Here are 7 crystals of space group I4/mmm, with their density and linear thermal expansion coefficient at 300 K as calculated with PBEsol using VASP 6.6.1.

```
crystal   density (g/cm³)  linear thermal expansion at 300 K (×10⁻⁶/K)
HfCo2Si2             9.04                                         7.60
ZrNi2Si2             6.55                                         8.41
CaRh2Si2             6.14                                         8.38
NbAl3                4.61                                         8.72
YOs2Si2             10.62                                         6.11
BePd2               10.11                                        10.63
InO                  5.98                                         6.92
```

In this table, density and linear thermal expansion coefficient at 300 K show no clear relation to each other. YOs2Si2 tops the list for density with 10.62 g/cm³, while NbAl3 comes last with 4.61 g/cm³.